# Calculated substitution energy and density of states near the Fermi level for indium-doped crystals

For 16 indium-doped crystals, substitution energy and density of states near the Fermi level as calculated with PBE using VASP.

| crystal | crystal structure | defect | substitution energy (eV) | DOS within 0.4 eV of the Fermi level (states/eV per atom) |
|---|---|---|---|---|
| AlCu | C2/m | In-doped, cell of 30 atoms | 0.63 | 0.20 |
| Ag6SnSb | Pmm2 | In-doped, cell of 32 atoms | -0.12 | 0.28 |
| Ti3Pd5 | P4/mmm | In-doped, cell of 32 atoms | 0.41 | 0.80 |
| CaPt2 | cubic Laves | In-doped, cell of 24 atoms | 0.53 | 0.55 |
| La2Mg17 | P6_3/mmc | In-doped, cell of 38 atoms | -0.53 | 0.45 |
| Ta2Ga3 | P4/m | In-doped, cell of 30 atoms | 0.80 | 0.47 |
| SiGeSn2 | R3m | In-doped, cell of 28 atoms | 0.16 | 0.22 |
| LuRu2Si2 | I4/mmm | In-doped, cell of 25 atoms | 2.77 | 0.51 |
| ScTiN2 | Pmmn | In-doped, cell of 32 atoms | 5.19 | 0.28 |
| Pt3IrSi4 | Pm | In-doped, cell of 32 atoms | 1.04 | 0.23 |
| CuPdSi2Ge2 | R3m | In-doped, cell of 24 atoms | -0.25 | 0.35 |
| WN | P6_3/mmc | In-doped, cell of 32 atoms | 2.10 | 0.32 |
| SiGeSn | P3m1 | In-doped, cell of 24 atoms | 0.61 | 0.12 |
| Sc3TiN4 | Pm-3m | In-doped, cell of 32 atoms | 4.54 | 0.18 |
| Si5Sn3 | R3m | In-doped, cell of 32 atoms | 0.48 | 0.11 |
| AlNiCuAg | F-43m | In-doped, cell of 32 atoms | 0.87 | 0.41 |

- Density of states near the Fermi level shows no clear dependence on substitution energy among these crystals.
- The 4 crystals that contain tin have a mean density of states near the Fermi level of 0.18 states/eV per atom, the others 0.40 states/eV per atom.
- The highest density of states near the Fermi level belongs to In-doped Ti3Pd5 at 0.80 states/eV per atom, the lowest density of states near the Fermi level to In-doped Si5Sn3 at 0.11 states/eV per atom.

The energies given are for neutral defects, where atoms are exchanged with the pure elements.